In this example we computed the Debye temperature, elastic constant C11 and density of 17 crystals that contain scandium. Every calculation used PET-OMat-S and was run in UPET 0.3.1.

```
crystal,structure,elastic Debye temperature (K),C11 (GPa),density (g/cm³)
Sc6InN7,R-3m,752,387,4.875
YSc2N3,P-3m1,740,356,4.858
ScBO3,R-3c,736,323,3.353
ScMoC2,P6_3/mmc,708,434,6.163
ScAl2Ga3N6,P31m,652,307,4.606
ScAl3,Cu3Au type,569,168,3.022
ScIn2N3,P-3m1,528,328,6.998
LaSc2FeO6,R3,495,256,4.976
ScZnSi,P-6m2,405,200,4.520
Sc2TiBiO6,R3,402,225,5.777
Sc3AlCu2,P4/mmm,381,115,4.452
ScCo2,cubic Laves,379,165,6.621
ScIr2,cubic Laves,339,305,14.041
ScIr3,Cu3Au type,336,310,16.803
ScAuGe,half-Heusler,251,128,8.394
ErSc,WC type,226,78,6.355
ScAlSb2,P3m1,160,55,3.950
```

Looking down the Debye temperature column, we found the largest value for Sc6InN7 (752 K) and the smallest for ScAlSb2 (160 K). The Debye temperature and the elastic constant C11 tended to move together. Crystals whose Debye temperature was higher mostly had an elastic constant C11 that was higher. The trend did not hold for every pair. ScAl3 had the higher Debye temperature (569 K against 336 K), yet its elastic constant C11 (168 GPa) was lower than that of ScIr3 (310 GPa). Averaged over the 4 crystals that contain nitrogen, the Debye temperature was 668 K. Averaged over the others, it was 414 K.